**Densities of states near the Fermi level of crystals that contain aluminium**

Below are calculated values of densities of states near the Fermi level for 21 crystals that contain aluminium. The calculations used PW91 in VASP 6.6.1. Structures were relaxed beforehand with PBEsol. The column of mean atomic mass comes from the formula, not from the calculations.

\begin{tabular}{lrrr}
\hline
crystal & structure & DOS within 0.2 eV of the Fermi level (states/eV per atom) & mean atomic mass (u) \\
\hline
ZnAl2Ga2Pt & R3m & 0.327 & 76 \\
Al3GaS4 & I-42m & 0.069 & 35 \\
Al6CoNiRu & Imm2 & 0.552 & 42 \\
AlIn5Cu3 & P3m1 & 0.331 & 88 \\
AlCuRu2 & Pmn2\_1 & 0.936 & 73 \\
Al3Cu & C2/m & 0.347 & 36 \\
MnAl2ReSn2 & P-4m2 & 0.361 & 89 \\
Zn3Al2Pt3 & R3m & 0.289 & 104 \\
AlIn5Pt3 & P3m1 & 0.375 & 132 \\
AlB2PN2 & Cm & 0.098 & 18 \\
SrAlGa & P-6m2 & 0.531 & 61 \\
MgTi6AlC2 & P4/mmm & 0.581 & 36 \\
AlB2AsN2 & Cm & 0.148 & 25 \\
Ti6AlGaC2 & P4/mmm & 0.593 & 41 \\
Ti6ZnAlC2 & P4/mmm & 0.614 & 40 \\
Ti6AlInC2 & P4/mmm & 0.623 & 45 \\
Al2CoCu & Pmn2\_1 & 0.467 & 44 \\
AlGaAsN & P3m1 & 0.147 & 46 \\
Li2AlCuAs2 & R3m & 0.059 & 42 \\
AlIn5Ni3 & P3m1 & 0.427 & 86 \\
V2ZnAl & P4/mmm & 0.722 & 49 \\
\hline
\end{tabular}

The density of states near the Fermi level ranges from 0.059 states/eV per atom for Li2AlCuAs2 to 0.936 states/eV per atom for AlCuRu2. In this set, the mean atomic mass does not follow the density of states near the Fermi level in any clear way. The mean density of states near the Fermi level is 0.118 states/eV per atom for the 3 crystals that contain arsenic. It is 0.458 states/eV per atom for the remaining ones.